# Table of distance to the site's neighbours and change in volume per atom for tungsten-doped crystals

For 14 tungsten-doped crystals, I calculated the distance to the site's neighbours and change in volume per atom with PET-OMat-S in UPET. The results are in the table below.

```
crystal,crystal structure,defect,mean distance to neighbours (Å),change in volume (%)
ScTa2AlO8,Imm2,"W-doped, cell of 36 atoms",2.02,-0.1
Ba2YTaO6,Fm-3m,"W-doped, cell of 40 atoms",2.01,-0.1
TaNb3N4,P-6m2,"W-doped, cell of 32 atoms",2.21,-0.4
Ta3Nb,Fm-3m,"W-doped, cell of 32 atoms",2.83,-0.4
Ti7TaC4,R3m,"W-doped, cell of 48 atoms",2.09,-0.5
HfTi2VO8,Pm,"W-doped, cell of 24 atoms",1.96,3.3
TaNbAl6,P4/mmm,"W-doped, cell of 32 atoms",2.82,-0.7
HfTiN2,Pmmn,"W-doped, cell of 32 atoms",2.23,0.1
TiC,rock salt,"W-doped, cell of 32 atoms",2.16,0.0
LiIO3,P6_3,"W-doped, cell of 30 atoms",1.82,3.9
ZrN,rock salt,"W-doped, cell of 32 atoms",2.27,-1.2
Cu2ZnSnS4,I-42m,"W-doped, cell of 40 atoms",2.30,-0.9
TaNb2C3,P-3m1,"W-doped, cell of 24 atoms",2.22,-0.7
GaIn3O6,R3,"W-doped, cell of 40 atoms",2.13,0.4
```

At 3.9 %, the change in volume per atom of W-doped LiIO3 is the largest in the table. That of W-doped ZrN, at −1.2 %, is the smallest. Crystals with a larger change in volume per atom tend, on the whole, to have a smaller distance to the site's neighbours. For W-doped HfTiN2 and W-doped Ti7TaC4 the tendency is reversed. The change in volume per atom is 0.1 % for W-doped HfTiN2 and −0.5 % for W-doped Ti7TaC4, while the distance to the site's neighbours is 2.23 Å and 2.09 Å, so that the distance to the site's neighbours of W-doped HfTiN2 is larger despite its larger change in volume per atom. Taking separately the 5 crystals that contain oxygen, I find a mean change in volume per atom of 1.5 %, compared with −0.5 % for the other crystals.